This table contains calculated values of the band gaps for 16 crystals that contain oxygen. The calculations were made with PBE0 in VASP. Relaxation of the crystal structures had been carried out with PBE+D3(BJ) in advance. Unlike the other values, the mean atomic mass is obtained from the formula alone.

```
crystal      structure  mean atomic mass (u)  band gap (eV)
HgO               Pnma                 108.3            3.0
ZrGePb2O6         Pmm2                  67.4            4.1
ZnO           P6_3/mmc                  40.7            3.0
ZnO           wurtzite                  40.7            3.1
ZnO        zinc blende                  40.7            3.0
ZnO           P4_2/mnm                  40.7            3.2
Ge2CO2           I-4m2                  37.9            3.5
Mg2ZrGeO6         Pmm2                  30.8            4.6
NiO2             P-3m1                  30.2            3.0
V2O5               P-1                  26.0            4.1
V2O5              Pmmn                  26.0            4.1
SiO2            I4/mcm                  20.0            7.4
AlHO2           Pmn2_1                  15.0            8.6
AlHO2             Pnma                  15.0            8.4
AlHO2             Pmmn                  15.0            7.6
LiHO            P4/nmm                   8.0            6.9
```

Crystals with a higher mean atomic mass tend to have a smaller band gap. ZrGePb2O6 does not follow this tendency. Compared with NiO2, it has the higher mean atomic mass (67.4 u against 30.2 u), but the larger band gap (4.1 eV against 3.0 eV).